The defect formation energy and density of states near the Fermi level of 9 point defects in crystals that contain nitrogen are given in the table. All of them were obtained from calculations with PBEsol in VASP.

```
crystal	crystal structure	defect	defect formation energy (eV)	DOS within 0.4 eV of the Fermi level (states/eV per atom)
Nb2CN	Pmm2	N vacancy, cell of 31 atoms	3.65	0.5
WMoN2	Pmm2	N vacancy (next to 2 Mo and 4 W), cell of 31 atoms	0.42	0.5
Cu2NF	P-4m2	Cu vacancy, cell of 31 atoms	1.19	0.4
ZrTiN2	R-3m	N vacancy (next to 3 Ti and 3 Zr), cell of 31 atoms	3.09	0.4
TaNbN2	P-6m2	H interstitial, cell of 37 atoms	1.06	0.2
Ti7NbN8	C2/m	N vacancy (site 4 of 4), cell of 31 atoms	2.46	0.4
TaNb2N3	P-6m2	Ta vacancy, cell of 23 atoms	4.05	0.3
ZrHfN2	P4/mmm	N vacancy (next to 2 Hf and 4 Zr), cell of 31 atoms	3.50	0.3
Al2Ga2PN3	P3m1	P-on-N antisite (site 2 of 3), cell of 32 atoms	2.46	0.1
```

Knowing the density of states near the Fermi level of a crystal here tells you little about its defect formation energy. Of the crystals in the table, the Ta vacancy in TaNb2N3 has the highest defect formation energy (4.05 eV) and the N vacancy in WMoN2 the lowest defect formation energy (0.42 eV).

These are neutral defects, with energies given for exchange of atoms with the pure elements.